**Data on crystals that contain germanium: volume per atom, density, density of states near the Fermi level and formation energy**

Listed here are 7 crystals that contain germanium with their volume per atom, density, density of states near the Fermi level and formation energy. All values were calculated with PBE in the unnamed code.

| crystal | structure | volume per atom (Å³) | density (g/cm³) | DOS within 0.2 eV of the Fermi level (states/eV per atom) | formation energy (eV/atom) |
|---|---|---|---|---|---|
| Ni3PtGe4 | Pm | 14.55 | 9.4 | 0.342 | -0.34 |
| HfTa2Nb2Ge5 | R3m | 18.57 | 9.7 | 0.524 | -0.12 |
| SiGe5Sn4 | Imm2 | 28.37 | 5.1 | 0.102 | 0.07 |
| Pd2Ir2SiGe | P-6m2 | 14.45 | 13.4 | 0.532 | -0.16 |
| PtGe3Te2SeS | Pm | 23.17 | 7.0 | 0.357 | -0.06 |
| NiPdSiGe | P2_1/m | 14.47 | 7.6 | 0.364 | -0.43 |
| W2MoSi4Ge2 | Imm2 | 14.22 | 9.4 | 0.131 | -0.24 |

The density of states near the Fermi level ranges from 0.102 states/eV per atom for SiGe5Sn4 to 0.532 states/eV per atom for Pd2Ir2SiGe. On the whole, the density follows the density of states near the Fermi level, with a higher density of states near the Fermi level usually accompanied by a higher density. One case against the tendency: PtGe3Te2SeS, with a higher density of states near the Fermi level than W2MoSi4Ge2 (0.357 states/eV per atom against 0.131 states/eV per atom), has a density of 7.0 g/cm³, which is lower than the 9.4 g/cm³ of W2MoSi4Ge2. For HfTa2Nb2Ge5 and Pd2Ir2SiGe, the density of states near the Fermi level is nearly identical (0.524 states/eV per atom, 0.532 states/eV per atom), while the density is 9.7 g/cm³ and 13.4 g/cm³ respectively.